Drude plasma energy, mean nearest-neighbour distance and product of resistivity and mean free path of crystals of the CsCl type

Calculations with SCAN in VASP yielded the Drude plasma energy, mean nearest-neighbour distance and product of resistivity and mean free path of 9 crystals of the CsCl type, which are listed below.

| crystal | Drude plasma energy (eV) | mean nearest-neighbour distance (Å) | resistivity × mean free path (×10⁻¹⁶ Ω m²) |
|---|---|---|---|
| AlNi | 7.404 | 2.473 | 7.23 |
| VCr | 7.502 | 2.496 | 5.64 |
| AlIr | 4.217 | 2.565 | 26.00 |
| ReW | 9.054 | 2.694 | 5.06 |
| AuIr | 7.859 | 2.709 | 4.74 |
| WMo | 7.524 | 2.725 | 7.11 |
| TaMo | 8.279 | 2.771 | 6.73 |
| TaW | 8.425 | 2.773 | 6.45 |
| TaNb | 9.223 | 2.842 | 4.02 |

The mean nearest-neighbour distance is largest for TaNb (2.842 Å) and smallest for AlNi (2.473 Å). The Drude plasma energy tends to be higher where the mean nearest-neighbour distance is larger, although the trend is not strict. Not all crystals follow this pattern. The mean nearest-neighbour distance is larger for WMo (2.725 Å) than for ReW (2.694 Å), whereas the Drude plasma energy of WMo (7.524 eV) is lower than that of ReW (9.054 eV).